# Calculated change in volume per atom, distance to the site's neighbours and substitution energy of antimony-doped crystals that contain carbon

All entries in the table come from PET-MAD-S 1.6 calculations in UPET 0.3.1 and give the change in volume per atom, distance to the site's neighbours and substitution energy of 11 antimony-doped crystals that contain carbon.

```json
[
  {"crystal": "Si4GeC5", "crystal structure": "P3m1", "defect": "Sb-doped, cell of 40 atoms", "change in volume (%)": 1.652, "mean distance to neighbours (Å)": 2.06, "substitution energy (eV)": 2.416},
  {"crystal": "Si8Ge3C5", "crystal structure": "P-4", "defect": "Sb-doped, cell of 32 atoms", "change in volume (%)": 1.669, "mean distance to neighbours (Å)": 2.44, "substitution energy (eV)": 1.439},
  {"crystal": "Si4Ge3C", "crystal structure": "Amm2", "defect": "Sb-doped, cell of 32 atoms", "change in volume (%)": 1.706, "mean distance to neighbours (Å)": 2.51, "substitution energy (eV)": 0.969},
  {"crystal": "Si5Ge3C2", "crystal structure": "Cm", "defect": "Sb-doped, cell of 30 atoms", "change in volume (%)": 1.744, "mean distance to neighbours (Å)": 2.49, "substitution energy (eV)": 1.296},
  {"crystal": "Si6GeC", "crystal structure": "R3", "defect": "Sb-doped, cell of 32 atoms", "change in volume (%)": 1.780, "mean distance to neighbours (Å)": 2.44, "substitution energy (eV)": 1.045},
  {"crystal": "SiGe2C3", "crystal structure": "Cm", "defect": "Sb-doped, cell of 36 atoms", "change in volume (%)": 1.813, "mean distance to neighbours (Å)": 2.16, "substitution energy (eV)": 1.922},
  {"crystal": "Ge3C", "crystal structure": "R3m", "defect": "Sb-doped, cell of 28 atoms", "change in volume (%)": 2.356, "mean distance to neighbours (Å)": 2.32, "substitution energy (eV)": 0.821},
  {"crystal": "Si3Ge2C", "crystal structure": "P3m1", "defect": "Sb-doped, cell of 24 atoms", "change in volume (%)": 2.449, "mean distance to neighbours (Å)": 2.49, "substitution energy (eV)": 1.305},
  {"crystal": "SiC", "crystal structure": "P6_3mc", "defect": "Sb-doped, cell of 32 atoms", "change in volume (%)": 2.931, "mean distance to neighbours (Å)": 2.05, "substitution energy (eV)": 3.838},
  {"crystal": "CuCSN", "crystal structure": "R3m", "defect": "Sb-doped, cell of 32 atoms", "change in volume (%)": 3.090, "mean distance to neighbours (Å)": 2.08, "substitution energy (eV)": 1.664},
  {"crystal": "C", "crystal structure": "diamond", "defect": "Sb-doped, cell of 54 atoms", "change in volume (%)": 5.965, "mean distance to neighbours (Å)": 1.87, "substitution energy (eV)": 13.243}
]
```

- Sb-doped Si4Ge3C has the largest distance to the site's neighbours (2.51 Å) and Sb-doped C the smallest distance to the site's neighbours (1.87 Å).
- Crystals with a larger distance to the site's neighbours tend to have a lower substitution energy.
- The trend does not hold for Sb-doped Si3Ge2C and Sb-doped Ge3C, among others: Sb-doped Si3Ge2C has the larger distance to the site's neighbours of the two (2.49 Å against 2.32 Å) but a higher substitution energy (1.305 eV against 0.821 eV).

The defects are neutral, and their energies refer to atoms exchanged with the pure elements.